Table: transverse speed of sound and Poisson's ratio of crystals that contain tantalum

The following 13 crystals that contain tantalum were calculated with PBEsol in the unnamed code. The table gives their transverse speed of sound and Poisson's ratio.

```
crystal,structure,transverse speed of sound (km/s),Poisson's ratio
TaNb2Ru3,P4/mmm,2.374,0.3784
Ta2SeSN2,P4mm,2.434,0.3645
Ta3Cu2,I4/mmm,2.229,0.3371
TaPt4,I4/m,2.258,0.3356
Ta3Mo2,R-3m,2.449,0.3345
LiTaSe3,R3c,1.822,0.3145
Ta2Br,C2/m,2.124,0.2915
Ta8BC3,P422,3.141,0.2629
TaNbMoC3,I4mm,4.456,0.2438
Ti2Ta2VN5,P-6m2,4.621,0.2304
Mg2TaN3,C2/m,4.431,0.2045
ZrTaVSi6,P2,4.599,0.1902
TaNbAl6,P4/nmm,4.361,0.1817
```

The transverse speed of sound ranges from 1.822 km/s for LiTaSe3 to 4.621 km/s for Ti2Ta2VN5. As a rule, the Poisson's ratio falls as the transverse speed of sound rises, although individual crystals deviate. The tendency does not hold for TaNb2Ru3 and LiTaSe3. Although TaNb2Ru3 has a higher transverse speed of sound (2.374 km/s against 1.822 km/s), its Poisson's ratio is higher (0.3784 against 0.3145).